**Calculated ionisation energy, band gap and electron affinity for films that contain antimony**

In the following table, 9 films that contain antimony are compared by their ionisation energy, band gap and electron affinity. These values come from calculations with PBEsol+D3(BJ) in GPAW 26.7.0. For the relaxation of the crystal structures, PBEsol was used, a different method from the one behind these values.

| crystal | crystal structure | film | ionisation energy (eV) | band gap (eV) | electron affinity (eV) |
|---|---|---|---|---|---|
| AlGaSbP(11-20) | P3m1 | 8.2 Å | 5.09 | 1.192 | 3.90 |
| Ga3Sb2P(10-10) | – | 11 Å, P at the surface | 4.91 | 0.432 | 4.48 |
| AlIn2SbP2(100) | Imm2 | 6.3 Å | 4.86 | 0.164 | 4.70 |
| GaSb(10-10) | wurtzite | 3.7 Å | 4.84 | 1.270 | 3.57 |
| AlGaSbAs(11-20) | R3m | 12.6 Å | 4.84 | 0.645 | 4.20 |
| In2SbP(11-20) | R3m | 8.8 Å | 4.78 | 0.988 | 3.79 |
| Al7Sb2As5(110) | – | 14 Å, Sb at the surface | 4.74 | 0.201 | 4.54 |
| In3SbAsP(010) | Imm2 | 4.4 Å | 4.72 | 1.037 | 3.68 |
| Ga3SbAs2(010) | Imm2 | 12.3 Å | 4.51 | 0.571 | 3.94 |

The electron affinity and the ionisation energy do not seem to be related in any clear way for these crystals. The 4 crystals that contain arsenic have a mean ionisation energy of 4.70 eV, while the others have a mean ionisation energy of 4.90 eV. Among these crystals, the ionisation energy is highest for AlGaSbP(11-20) (5.09 eV) and lowest for Ga3SbAs2(010) (4.51 eV).